Crystals of space group R3m that contain oxygen and their minimum direct gaps

We calculated the minimum direct gaps of 18 crystals of space group R3m that contain oxygen with r2SCAN in VASP. The results are collected in the table below. The crystal structures were relaxed beforehand with a different method, PBE. The mean atomic mass follows from the chemical formula alone, so it is not a calculated result.

\begin{tabular}{lrr}
\hline
crystal & minimum direct gap (eV) & mean atomic mass (u) \\
\hline
Na2ZrAlBO6 & 3.583 & 25 \\
NaNbO3 & 3.837 & 33 \\
SrTiO3 & 3.054 & 37 \\
AlInO3 & 2.872 & 38 \\
ZrAlAg2BO6 & 1.520 & 40 \\
TiGe2SnO6 & 2.105 & 41 \\
MgZn3CdO5 & 0.720 & 41 \\
ZrAlIn2BO6 & 2.755 & 41 \\
LuAlO3 & 4.323 & 50 \\
CoCuSeO & 1.169 & 54 \\
BaCeO2F2 & 2.120 & 58 \\
MgSn4O5 & 0.560 & 58 \\
PbTiO3 & 2.842 & 61 \\
BaHfO2F2 & 5.028 & 64 \\
TiSnPb2O6 & 2.983 & 68 \\
ZrSnPb2O6 & 3.416 & 72 \\
HfSnPb2O6 & 3.451 & 81 \\
SnPbO2 & 1.590 & 89 \\
\hline
\end{tabular}

For these crystals, the minimum direct gap and the mean atomic mass are not related in any obvious way. The minimum direct gap is largest for BaHfO2F2, at 5.028 eV, and smallest for MgSn4O5, at 0.560 eV.